### Table of effective hole mass, effective electron mass, mean nearest-neighbour distance and minimum direct gap for crystals that contain tellurium

The table below lists the effective hole mass, effective electron mass, mean nearest-neighbour distance and minimum direct gap of 14 crystals that contain tellurium, all calculated with r2SCAN+D3(BJ) in VASP 6.6.1.

```
crystal              hole mass (mₑ)  electron mass (mₑ)  mean nearest-neighbour distance (Å)  minimum direct gap (eV)
Mo4Te6SeS (Pm)                1.351               0.805                                 2.63                     0.71
Mo2TeSe2S (Pm)                1.027               0.776                                 2.52                     1.09
W2Mo2TeSe7 (Pm)               0.945               0.715                                 2.54                     1.25
Mo4TeSe4S3 (Cm)               0.996               0.682                                 2.47                     1.14
MoTeSe (P-6m2)                0.974               0.644                                 2.63                     0.55
ScSiTe3 (P-31m)               0.302               0.514                                 2.56                     1.20
Al8Te2Se3S3 (Cm)              0.694               0.482                                 2.42                     1.57
Ga3SbTe4Se2 (Pm)              0.374               0.386                                 2.61                     0.82
TeI (C2/m)                    1.067               0.320                                 2.90                     1.17
Mg2Ga2Te2S3 (P-3m1)           0.291               0.301                                 2.43                     2.33
In2TeSe (C2/m)                0.301               0.187                                 2.75                     0.98
Bi3SbTe5S (Cm)                0.140               0.164                                 2.94                     0.48
In4TeSeS2 (Cm)                0.312               0.161                                 2.58                     1.00
P2Te2S (R-3m)                 0.249               0.103                                 2.64                     0.83
```

The minimum direct gap ranges from 0.48 eV for Bi3SbTe5S to 2.33 eV for Mg2Ga2Te2S3. As a rule, though not a strict one, the mean nearest-neighbour distance decreases as the minimum direct gap increases. Compare TeI and Ga3SbTe4Se2. TeI has the larger minimum direct gap, 1.17 eV against 0.82 eV, yet the mean nearest-neighbour distance of TeI, at 2.90 Å, is larger than the 2.61 Å of Ga3SbTe4Se2.